## Computed change in volume per atom and distance to the site's neighbours for point defects in crystals that contain antimony

The table below lists the change in volume per atom and distance to the site's neighbours of 11 point defects in crystals that contain antimony, all calculated with PBEsol in VASP 6.6.1.

```
crystal	crystal structure	defect	change in volume (%)	mean distance to neighbours (Å)
Ga3In2Sb2As3	R3m	Si-doped, cell of 30 atoms	-1.78	2.5020
Cu2Sb	P4/nmm	Bi-doped, cell of 24 atoms	1.14	2.8090
Ga2In3Sb3As2	Cm	Se-doped, cell of 30 atoms	1.10	2.6722
Al3InSb3As	R3m	8.33% Se	-0.73	2.6886
LiSbTe2	P-42_1m	Br-doped, cell of 32 atoms	0.23	2.9835
AlInSbAs	R3m	Pb-doped, cell of 32 atoms	1.18	2.8327
Al3GaSb3As	R3m	16.7% Sn	0.13	2.6337
GaIn2Sb2As	P3m1	Te-doped, cell of 36 atoms	0.82	2.8463
Al5GaSb2P4	Cm	10% Mg	0.17	2.6221
Al4SbP3	R3m	C-doped, cell of 32 atoms	-3.59	2.0314
In2SbP	R3m	25% Sn	3.21	2.7765
```

If you sort the crystals by change in volume per atom, the distance to the site's neighbours generally climbs along with it, if not at every single step. In2SbP with 25% Sn goes against this: its change in volume per atom is larger than that of Br-doped LiSbTe2 (3.21 % against 0.23 %), yet its distance to the site's neighbours is smaller (2.7765 Å against 2.9835 Å). If we split the table, the 3 crystals that contain phosphorus come to a mean distance to the site's neighbours of 2.4767 Å, against 2.7460 Å for all others. Looking down the distance to the site's neighbours column, the largest value belongs to Br-doped LiSbTe2 (2.9835 Å) and the smallest to C-doped Al4SbP3 (2.0314 Å).